For this numerical experiment the formation energy, density and lattice parameter a of 6 crystals of space group Pa-3 that contain sulfur were calculated with PET-OMat-S, using UPET, and the results are collected in the following table.

```
crystal  formation energy (eV/atom)  density (g/cm³)  a (Å)
FeS2                        −0.5230              5.1   5.39
OsS2                        −0.3724              9.3   5.66
CoS2                        −0.3600              4.9   5.51
NiS2                        −0.2605              4.6   5.62
PdS2                        −0.2292              5.4   5.95
CuS2                        −0.1025              4.3   5.81
```

The lattice parameter a spans a range from 5.39 Å for FeS2 up to 5.95 Å for PdS2. As a rule, though not without exceptions, the crystals with a higher formation energy are also those with a larger lattice parameter a. An exception to the trend appears when CoS2 is compared with OsS2. The formation energy of CoS2, −0.3600 eV/atom, is higher than that of OsS2, −0.3724 eV/atom, and still its lattice parameter a is smaller, 5.51 Å against 5.66 Å.